Results for crystals that contain lead: Young's modulus and maximum zone-centre phonon frequency without LO shift

For 8 crystals that contain lead, Young's modulus and maximum zone-centre phonon frequency without LO shift were calculated with PET-OMat-S using UPET. The results are given below.

| crystal | structure | Young's modulus (GPa) | max. phonon at Γ, no LO shift (cm⁻¹) |
|---|---|---|---|
| BaFe2PbO6 | P4/mmm | 174.7 | 474.0 |
| Si14SnPb | P-42m | 117.7 | 469.8 |
| SnPbSeO2 | P4/mmm | 116.0 | 530.9 |
| GaSn2Pb2 | P2/c | 24.7 | 138.4 |
| Si3Ge4Pb | P3m1 | 75.0 | 447.2 |
| PbTiO3 | cubic perovskite | 227.7 | 461.9 |
| Zn3PbTe2SeS | Cm | 35.1 | 277.4 |
| Y2MnIrPb2 | P-4m2 | 72.7 | 201.8 |

On the whole, maximum zone-centre phonon frequency without LO shift follows Young's modulus. Entries with a higher Young's modulus mostly show a higher maximum zone-centre phonon frequency without LO shift. Compare PbTiO3 (Young's modulus 227.7 GPa, maximum zone-centre phonon frequency without LO shift 461.9 cm⁻¹) with SnPbSeO2 (Young's modulus 116.0 GPa, maximum zone-centre phonon frequency without LO shift 530.9 cm⁻¹). Here the crystal with the higher Young's modulus has the lower maximum zone-centre phonon frequency without LO shift.